The calculations used PBEsol+D3(BJ) as implemented in VASP. They were carried out for 11 single layers. The table gives the resulting band gap, mean nearest-neighbour distance and electron affinity.

| crystal | band gap (eV) | mean nearest-neighbour distance (Å) | electron affinity (eV) |
|---|---|---|---|
| Bi2Te3 | 1.05 | 3.0580 | 4.3 |
| Bi2Se3 | 0.92 | 2.8691 | 5.0 |
| Cs2O | 0.96 | 2.7998 | 1.1 |
| CaCl2 | 5.73 | 2.7106 | 2.5 |
| Rb2O | 0.39 | 2.7051 | 1.1 |
| AlInSe2 | 1.56 | 2.5440 | 3.7 |
| GaInSe2 | 1.39 | 2.5400 | 4.0 |
| AlGaIn2Se4 | 1.57 | 2.5375 | 3.8 |
| Tl2O | 0.64 | 2.5037 | 4.2 |
| GaSe | 2.14 | 2.4304 | 3.7 |
| Na2O | 0.97 | 2.2794 | 1.5 |

The electron affinity and the mean nearest-neighbour distance show no clear relation in this table. Taken together, the 4 crystals that contain oxygen average 2.0 eV in electron affinity. The remaining crystals average 3.9 eV.